We consider 15 films with (11-20) faces. For each of them, mean nearest-neighbour distance and surface energy were calculated with EAM, using LAMMPS.

```
crystal	crystal structure	film	mean nearest-neighbour distance (Å)	surface energy (J/m²)
Ag(11-20)	hcp	8.8 Å	2.828	0.76
TiAl(11-20)	WC type	4.3 Å	2.770	1.35
Al3Ag(11-20)	P-6m2	7.2 Å	2.757	1.08
Ag3Au(11-20)	R-3m	4.3 Å	2.745	1.12
AuPd(11-20)	R-3m	7.0 Å	2.701	1.43
CoAg(11-20)	R-3m	8.1 Å	2.569	1.31
Al2NiCuPt(11-20)	P3m1	4.1 Å	2.544	1.44
AlCoCu(11-20)	P3m1	6.7 Å	2.521	1.61
CoCuAg(11-20)	P3m1	6.6 Å	2.511	1.40
CoCu2Ag(11-20)	P-6m2	6.5 Å	2.511	1.44
Ni2Pd(11-20)	P-3m1	6.5 Å	2.490	1.78
TaCo2Cu(11-20)	P3m1	4.0 Å	2.481	2.04
Ni6Pt(11-20)	R-3m	3.8 Å	2.472	2.23
FeCo(11-20)	R-3m	7.4 Å	2.462	2.01
FeNi(11-20)	WC type	4.9 Å	2.431	1.82
```

For Ag(11-20) the mean nearest-neighbour distance is 2.828 Å, the largest value in the table. For FeNi(11-20) it is 2.431 Å, the smallest value. There is a general trend between the mean nearest-neighbour distance and the surface energy. It is not strict, but a larger mean nearest-neighbour distance mostly means a lower surface energy. An example against the trend is Al2NiCuPt(11-20) compared with CoCuAg(11-20). With 2.544 Å against 2.511 Å, Al2NiCuPt(11-20) has the larger mean nearest-neighbour distance. Its surface energy, however, is higher: 1.44 J/m² against 1.40 J/m².